The table below lists the formation energy, basal-plane phonon-limited resistivity at 300 K and lattice parameter c of 7 crystals of space group I4mm that contain germanium, calculated with r2SCAN in the unnamed code. The mean atomic mass is not a result of the calculations. It follows directly from the chemical formula.

| crystal | formation energy (eV/atom) | mean atomic mass (u) | basal-plane phonon-limited resistivity at 300 K (μΩ cm) | c (Å) |
|---|---|---|---|---|
| VSiGe | −0.20 | 50.6 | 11.9 | 7.96 |
| SrRhGe3 | −0.60 | 81.7 | 30.9 | 10.12 |
| SrPdGe3 | −0.56 | 82.4 | 18.1 | 10.22 |
| BaCuGe3 | −0.37 | 83.8 | 10.8 | 10.22 |
| BaAl2AuGe | −0.61 | 92.2 | 19.5 | 11.38 |
| WSiGe | −0.06 | 94.9 | 16.2 | 7.99 |
| SrIrGe3 | −0.58 | 99.5 | 32.6 | 10.10 |

The formation energy and the basal-plane phonon-limited resistivity at 300 K tend to run in opposite directions: where the formation energy is higher, the basal-plane phonon-limited resistivity at 300 K is usually lower. An exception: WSiGe has a higher formation energy than BaCuGe3 (−0.06 eV/atom and −0.37 eV/atom), but the basal-plane phonon-limited resistivity at 300 K of WSiGe, 16.2 μΩ cm, is higher than that of BaCuGe3, 10.8 μΩ cm. For the 3 entries that contain strontium, the basal-plane phonon-limited resistivity at 300 K averages 27.2 μΩ cm. For all other entries it averages 14.6 μΩ cm.